**A survey of band gap and effective electron mass in crystals that contain calcium**

Here we compare 10 crystals that contain calcium in terms of their band gap and effective electron mass. The values were computed with r2SCAN+rVV10, using VASP 6.6.1. All structures were first relaxed with PBEsol and then used as they were. The mean atomic mass is included for reference. It comes from the formula, not from the calculations.

| crystal | band gap (eV) | electron mass (mₑ) | mean atomic mass (u) |
|---|---|---|---|
| CaZnAsF (P4/nmm) | 1.493 | 0.243 | 49.8 |
| Ca2Zn2SO3 (Pmm2) | 1.823 | 0.324 | 36.4 |
| CaZnO2 (Pmmn) | 3.087 | 0.329 | 34.4 |
| CaZnSO (Pmm2) | 2.387 | 0.378 | 38.4 |
| CaLiP (P-62m) | 1.730 | 0.386 | 26.0 |
| CaSO4 (Cmcm) | 6.792 | 0.516 | 22.7 |
| CaLi2Nb2O7 (Cmcm) | 2.408 | 0.525 | 29.3 |
| CaF2 (fluorite) | 7.878 | 0.562 | 26.0 |
| SrCaLi4Nb4O14 (Amm2) | 2.419 | 0.563 | 31.3 |
| Ca2TiSnO6 (I4/m) | 3.643 | 0.789 | 34.3 |

The band gap spans a range from 1.493 eV for CaZnAsF to 7.878 eV for CaF2. On the whole, the effective electron mass is larger in crystals whose band gap is larger, although not in every case. The tendency breaks down for CaSO4 and SrCaLi4Nb4O14: CaSO4 has the larger band gap of the two (6.792 eV against 2.419 eV), yet its effective electron mass (0.516 mₑ) is smaller than that of SrCaLi4Nb4O14 (0.563 mₑ). The pair of CaZnO2 and CaLiP also runs against the trend. The band gap of CaZnO2 is larger, at 3.087 eV compared with 1.730 eV for CaLiP, but its effective electron mass of 0.329 mₑ is smaller than the 0.386 mₑ found for CaLiP. For the 4 crystals that contain zinc, the band gap averages 2.198 eV. The other crystals in the table average 4.145 eV.